Table of outward shift of the neighbours and maximum shift of a host atom for carbon vacancies in crystals that contain carbon

The table lists 17 carbon vacancies in crystals that contain carbon with their outward shift of the neighbours and maximum shift of a host atom. Every value comes from my PET-OMAD-S calculations in UPET 0.3.1.

| crystal | crystal structure | defect | mean outward shift of neighbours (Å) | max. shift of a host atom (Å) |
|---|---|---|---|---|
| Si5GeSnC5 | P3m1 | C vacancy (site 3 of 5), cell of 35 atoms | -0.099 | 0.7 |
| Al8Si3C3 | Cm | C vacancy (site 3 of 3), cell of 27 atoms | -0.044 | 0.6 |
| ZrHfAl4C5 | R3m | C vacancy (site 1 of 5), cell of 32 atoms | 0.135 | 0.2 |
| TiVC2 | R-3m | C vacancy, cell of 27 atoms | 0.100 | 0.1 |
| La3InC | Pm-3m | C vacancy, cell of 39 atoms | 0.124 | 0.1 |
| Si5SnC6 | Cm | C vacancy (site 3 of 6), cell of 35 atoms | 0.054 | 0.1 |
| Ti2CN | C2/m | C vacancy, cell of 31 atoms | 0.091 | 0.1 |
| Nb2CN | Imma | C vacancy (site 2 of 2), cell of 31 atoms | 0.059 | 0.1 |
| Si5GeC6 | P3m1 | C vacancy (site 4 of 6), cell of 47 atoms | 0.073 | 0.1 |
| Si4SnC5 | R3m | C vacancy (site 2 of 5), cell of 29 atoms | 0.072 | 0.1 |
| TaC | rock salt | C vacancy, cell of 31 atoms | 0.075 | 0.1 |
| TaNbC | P3m1 | C vacancy, cell of 26 atoms | 0.058 | 0.1 |
| TiNbAlC | P-3m1 | C vacancy (next to 6 Ti), cell of 31 atoms | 0.056 | 0.1 |
| TaNbCN | R3m | C vacancy, cell of 27 atoms | -0.031 | 0.1 |
| Ti2GeC | P6_3/mmc | C vacancy, cell of 31 atoms | 0.045 | 0.0 |
| Ta2C | CdI2 type | C vacancy, cell of 26 atoms | 0.044 | 0.0 |
| TiTa2C3 | P-3m1 | C vacancy (next to 6 Ta), cell of 23 atoms | 0.042 | 0.0 |

The C vacancy in ZrHfAl4C5 comes out on top in outward shift of the neighbours at 0.135 Å, while the C vacancy in Si5GeSnC5 sits at the bottom with -0.099 Å. As far as I can tell, knowing the maximum shift of a host atom of a crystal in this set tells you little about its outward shift of the neighbours. Among the 5 crystals that contain silicon, the mean outward shift of the neighbours is 0.011 Å, compared with 0.067 Å for the remaining ones.